Computed net spin moments per atom for crystals that contain zirconium

For 17 crystals that contain zirconium, the table lists net spin moments per atom. These are calculated values, obtained with LDA in CP2K. Bear in mind that the structures were relaxed with a different method, PBEsol, before these runs. The mean atomic mass follows from the formula alone and needs no calculation of this kind.

| crystal | net moment per atom (μB) | mean atomic mass (u) |
|---|---|---|
| Zr2VN3 (Immm) | 0.187 | 45.9 |
| ZrTiMn2O6 (R3) | 1.000 | 34.5 |
| Zr3VO8 (Pm-3m) | 0.083 | 37.7 |
| Zr3CrN4 (R-3m) | 0.000 | 47.7 |
| ZrVSe4 (Pc) | 0.174 | 76.3 |
| KZr2TiO6 (P4/mmm) | 0.100 | 36.5 |
| ZrTiV2O8 (C222) | 0.160 | 30.7 |
| Zr4Cr3N7 (C2/m) | 0.527 | 44.2 |
| ZrCrAgS4 (P2/m) | 0.000 | 54.2 |
| ZrFe2Sn2 (I4/mmm) | 1.046 | 88.1 |
| ZrCrAgS4 (P2_1/m) | 0.000 | 54.2 |
| ZrCrAgS4 (Imma) | 0.000 | 54.2 |
| ZrCrCN (P3m1) | 0.000 | 42.3 |
| ZrFe2Ge2 (I4/mmm) | 0.444 | 69.6 |
| Zr2Ti2VN5 (Imm2) | 0.000 | 39.9 |
| ZrGa2Fe2 (I4/mmm) | 0.852 | 68.5 |
| ZrCoNiSi2 (I-4m2) | 0.086 | 53.0 |

Comparing net spin moment per atom with mean atomic mass across these crystals, I find no recognisable pattern. If you take the 3 crystals that contain iron, their mean net spin moment per atom comes to 0.781 μB, against 0.166 μB for the remainder.